Below are the maximum atomic spin moment and density of states near the Fermi level of 13 crystals that contain platinum. None of these numbers are measured. They come from LDA calculations done in VASP.

```
crystal             max. spin moment of an atom (μB)  DOS within 0.2 eV of the Fermi level (states/eV per atom)
Ni3Pt (Cu3Au type)                               0.5                                                       1.76
Ni3Pt (Pmmm)                                     0.6                                                       1.66
NiPt (R-3m)                                      0.7                                                       1.60
CrFeNi4Pt2 (Pmmm)                                2.8                                                       1.18
Fe3Pt (R-3m)                                     2.6                                                       0.93
Fe2PdPt (Pmmm)                                   2.7                                                       0.70
MgTiPt2 (P4/mmm)                                 0.0                                                       0.64
MnGaPt (P6_3/mmc)                                3.0                                                       0.54
FePtB2 (Amm2)                                    0.0                                                       0.53
MnAlAgPt (F-43m)                                 3.4                                                       0.50
MnGaAgPt (F-43m)                                 3.4                                                       0.50
MnAgPtPb (F-43m)                                 3.7                                                       0.42
MnAgPtSn (F-43m)                                 3.6                                                       0.36
```

In most cases, a crystal whose maximum atomic spin moment is larger has a density of states near the Fermi level that is lower. The trend does not hold everywhere. CrFeNi4Pt2 has a larger maximum atomic spin moment than FePtB2 (2.8 μB vs. 0.0 μB), and still its density of states near the Fermi level (1.18 states/eV per atom) is higher than that of FePtB2 (0.53 states/eV per atom). The highest density of states near the Fermi level in the table belongs to Ni3Pt (Cu3Au type) (1.76 states/eV per atom), and the lowest to MnAgPtSn (0.36 states/eV per atom).